For 6 crystals of space group Pm, the formation energy, volume per atom and density were calculated with PBEsol. The calculations were done in GPAW 26.7.0. The table shows the results. The mean atomic mass follows from the formula alone. No calculation was needed for it.

```
crystal     formation energy (eV/atom)  volume per atom (Å³)  density (g/cm³)  mean atomic mass (u)
AlGaIn2Sb4                      -0.101                 31.42             5.37                   102
Ta2NbPC2                        -0.250                 13.63            10.35                    85
Zr4GeSb7                        -0.653                 22.59             7.90                   107
Ti3TaSi4                        -0.770                 14.64             6.19                    55
Zr2TiTaSi4                      -0.844                 16.00             6.79                    65
HfSi2N4                         -1.128                 12.29             5.61                    42
```

Crystals with a higher mean atomic mass tend to have a larger volume per atom as well. This is a general trend and not a strict rule. The trend does not hold for Ta2NbPC2 and Ti3TaSi4. Ta2NbPC2 has a mean atomic mass of 85 u, while Ti3TaSi4 has 55 u. However, Ta2NbPC2 has a volume per atom of 13.63 Å³, which is smaller than the 14.64 Å³ of Ti3TaSi4. The largest volume per atom in the table belongs to AlGaIn2Sb4 (31.42 Å³). The smallest volume per atom belongs to HfSi2N4 (12.29 Å³). Some of these crystals exist only on paper. Calculations like ours cannot show whether all of them can be made.